Listed here are the mean nearest-neighbour distance, Young's modulus and bulk modulus of 14 crystals of space group Cm. All values were obtained from r2SCAN calculations run in the unnamed code.

| crystal | mean nearest-neighbour distance (Å) | Young's modulus (GPa) | bulk modulus (GPa) |
|---|---|---|---|
| ZnCd2HgTe4 | 2.7453 | 43 | 42 |
| ZnHg2Te2S | 2.5248 | 47 | 48 |
| Mg2HgSeS2 | 2.4856 | 48 | 56 |
| Al2GaCd3Bi3Te3 | 2.7341 | 50 | 41 |
| CdCu2PbTeS3 | 2.4056 | 51 | 59 |
| In4SbAsP2 | 2.6043 | 73 | 57 |
| Al4SbAsP2 | 2.4212 | 110 | 75 |
| HfTi2Pb3O9 | 2.0098 | 114 | 98 |
| Ga4SbAsP2 | 2.4077 | 117 | 72 |
| CuAgSi4P6 | 2.2502 | 135 | 99 |
| AlGa3B2P6 | 2.1340 | 180 | 105 |
| Zr3HfSi8 | 2.5636 | 238 | 131 |
| FeCoNi4Pt3 | 2.5431 | 245 | 222 |
| B4SbAsP2 | 2.0057 | 304 | 140 |

The highest bulk modulus in the table is found for FeCoNi4Pt3 (222 GPa), and the lowest bulk modulus for Al2GaCd3Bi3Te3 (41 GPa). On the whole, bulk modulus increases along with Young's modulus: where the Young's modulus is higher, the bulk modulus is usually higher too. An exception is found for Al2GaCd3Bi3Te3 and ZnHg2Te2S: Al2GaCd3Bi3Te3 has the higher Young's modulus of the two (50 GPa against 47 GPa), yet its bulk modulus is lower (41 GPa against 48 GPa).